This table gives calculated values of band gaps for 13 crystals of space group Pm that contain oxygen. The calculations were done with HSE06@PBE in GPAW. Before these calculations, the crystal structures were relaxed with a different method, PBE. The mean atomic mass is fixed by the formula alone, so it does not depend on the calculations.

| crystal | band gap (eV) | mean atomic mass (u) |
|---|---|---|
| Mg3Cd5O8 | 1.90 | 47.7 |
| Ta2NbSbO10 | 2.76 | 52.6 |
| Mg2GeSnO4 | 2.60 | 38.0 |
| Ca4SeS3O12 | 5.50 | 26.4 |
| Al2In2CdHgO8 | 1.86 | 51.8 |
| Y2SiGeO7 | 5.96 | 35.5 |
| MgCdPb2O4 | 2.96 | 76.9 |
| LiAgCO3 | 3.00 | 29.1 |
| CdSnO2 | 0.77 | 65.8 |
| Zn5Ge3O8 | 2.40 | 42.0 |
| ZrHfGe2O8 | 5.45 | 45.2 |
| MgZn3O4 | 2.99 | 35.6 |
| Zn5Cd3O8 | 1.67 | 49.5 |

The mean atomic mass and the band gap tend to move in opposite directions in this table, although not without exception. Not every pair follows this. The band gap of MgCdPb2O4 (2.96 eV) is larger than that of Mg3Cd5O8 (1.90 eV), even though MgCdPb2O4 has a higher mean atomic mass, 76.9 u against 47.7 u. The largest band gap in this table is that of Y2SiGeO7, 5.96 eV, while the smallest is that of CdSnO2, 0.77 eV.